Computed density, volume per atom and formation energy of crystals of space group P3m1 that contain sulfur

Using UPET 0.3.1 with PET-OMAD-S, we calculated the density, volume per atom and formation energy of 9 crystals of space group P3m1 that contain sulfur. Here are the numbers. Unlike the other columns, the mean atomic mass is simply worked out from the formula.

| crystal | mean atomic mass (u) | density (g/cm³) | volume per atom (Å³) | formation energy (eV/atom) |
|---|---|---|---|---|
| MgZn3S4 | 44 | 3.617 | 20.01 | −0.96 |
| MgZnCdS3 | 50 | 3.734 | 22.11 | −0.94 |
| HgBiS2 | 118 | 7.200 | 27.31 | −0.02 |
| MgCu3Se2S2 | 55 | 4.640 | 19.55 | −0.36 |
| Zn3HgS4 | 66 | 5.286 | 20.62 | −0.64 |
| Cd4SeS3 | 78 | 5.075 | 25.56 | −0.61 |
| Zn8SeS7 | 52 | 4.377 | 19.60 | −0.80 |
| MgHg3Te2S2 | 118 | 6.760 | 29.03 | −0.41 |
| BePbSeS | 82 | 5.695 | 23.86 | −0.49 |

As a rule of thumb for this table, the larger the volume per atom, the higher the mean atomic mass, although the trend is not strict. One exception is MgZn3S4 compared with MgCu3Se2S2: MgZn3S4 has the larger volume per atom of the two (20.01 Å³ against 19.55 Å³), yet its mean atomic mass is lower (44 u against 55 u). Of all the crystals listed, MgHg3Te2S2 has the largest volume per atom at 29.03 Å³, while MgCu3Se2S2 has the smallest at 19.55 Å³. On average, the volume per atom is 20.59 Å³ for the 4 crystals that contain zinc and 25.06 Å³ for all others. Keep in mind that these calculations say nothing about whether each crystal can actually be made. Some are known only on paper.